## Calculated minimum direct gap, density and mean nearest-neighbour distance for crystals of space group R3m

Using VASP with PBEsol, the minimum direct gap, density and mean nearest-neighbour distance were calculated for 8 crystals of space group R3m. The table shows the results. Mean atomic masses come straight from the formula, not from the calculations.

| crystal | minimum direct gap (eV) | density (g/cm³) | mean nearest-neighbour distance (Å) | mean atomic mass (u) |
|---|---|---|---|---|
| LiGaS2 | 0.73 | 3.0 | 2.24 | 35.2 |
| CdSnS2 | 1.30 | 4.3 | 2.58 | 73.8 |
| Ga3PO7 | 3.40 | 4.8 | 1.72 | 32.0 |
| YGaN2 | 1.41 | 5.3 | 2.03 | 46.7 |
| Cd4Se3S | 0.51 | 5.5 | 2.59 | 89.8 |
| VInC2 | 1.17 | 5.8 | 1.94 | 47.4 |
| BaSrZr2O6 | 3.27 | 5.8 | 2.21 | 50.3 |
| LiAuI2 | 0.52 | 6.0 | 2.73 | 114.4 |

- On the whole, the mean atomic mass is higher where the mean nearest-neighbour distance is larger.
- The tendency does not hold for LiGaS2 and VInC2: LiGaS2 has the larger mean nearest-neighbour distance, 2.24 Å against 1.94 Å, but a lower mean atomic mass, 35.2 u against 47.4 u.
- At the top of the range of mean nearest-neighbour distance is LiAuI2 with 2.73 Å. At the bottom is Ga3PO7 with 1.72 Å.